Calculated maximum atomic spin moment, density of states near the Fermi level and volume per atom for crystals of three elements

The table below lists the maximum atomic spin moment, density of states near the Fermi level and volume per atom of 9 crystals of three elements, all calculated with vdW-DF-cx in VASP.

| crystal | structure | max. spin moment of an atom (μB) | DOS within 0.2 eV of the Fermi level (states/eV per atom) | volume per atom (Å³) |
|---|---|---|---|---|
| BaMn2Pb2 | I4/mmm | 3.6 | 0.4 | 26.186 |
| BaMn2In2 | I4/mmm | 3.7 | 1.1 | 25.020 |
| BaMn2Sn2 | I4/mmm | 3.5 | 0.4 | 24.512 |
| CrCuTe2 | P-3m1 | 3.1 | 0.3 | 20.802 |
| Co2WSi | Heusler | 0.3 | 1.4 | 11.886 |
| MgCu3O4 | P-43m | 0.4 | 0.9 | 11.471 |
| VCo2Si | Heusler | 0.9 | 1.2 | 11.042 |
| CrCo2Si | Heusler | 2.0 | 0.6 | 10.848 |
| MnCo2Si | Heusler | 2.9 | 0.3 | 10.815 |

There is a general tendency for the maximum atomic spin moment to be larger where the volume per atom is larger, with some exceptions. A case that breaks the pattern is Co2WSi. Its volume per atom is larger than that of MnCo2Si (11.886 Å³ vs. 10.815 Å³), and still its maximum atomic spin moment is smaller, 0.3 μB against 2.9 μB for MnCo2Si.

The same thing happens with MgCu3O4 and CrCo2Si. The volume per atom of MgCu3O4 is larger than that of CrCo2Si (11.471 Å³ vs. 10.848 Å³), yet its maximum atomic spin moment is smaller (0.4 μB vs. 2.0 μB). At the top end for maximum atomic spin moment is BaMn2In2 with 3.7 μB. At the bottom is Co2WSi with 0.3 μB.